The table lists the longitudinal speed of sound, Poisson's ratio and effective hole mass of 9 crystals that contain selenium. All values were calculated with HSE06 in the unnamed code.

```
crystal,longitudinal speed of sound (km/s),Poisson's ratio,hole mass (mₑ)
ZnSe (R3m),4.4,0.2992,0.310
Zn3Be3Te4Se2 (P1),4.4,0.2582,0.316
Zn3Be3TeSe5 (Cm),4.8,0.2663,0.340
MgSe (rock salt),5.5,0.2209,0.367
Mg3Te2Se (Immm),4.7,0.2284,0.468
MgCu2SiSe2S2 (Fmm2),5.1,0.3177,0.559
CaMgGaAgSe4 (I-4),3.8,0.3821,1.927
Ca2GaAgSe4 (I-42m),3.6,0.4168,2.095
TeSeO6 (R-3),7.3,0.1130,2.200
```

- Crystals with a higher Poisson's ratio tend to have a lower longitudinal speed of sound.
- Compare MgCu2SiSe2S2 and Zn3Be3Te4Se2. The Poisson's ratio is 0.3177 for MgCu2SiSe2S2 and 0.2582 for Zn3Be3Te4Se2, so MgCu2SiSe2S2 has the higher Poisson's ratio. Still, its longitudinal speed of sound of 5.1 km/s is higher than the 4.4 km/s of Zn3Be3Te4Se2.
- By Poisson's ratio, Ca2GaAgSe4 comes out on top with 0.4168 and TeSeO6 at the bottom with 0.1130.
- Averaged over the 4 crystals that contain tellurium, the Poisson's ratio is 0.2165. For the others it is 0.3273.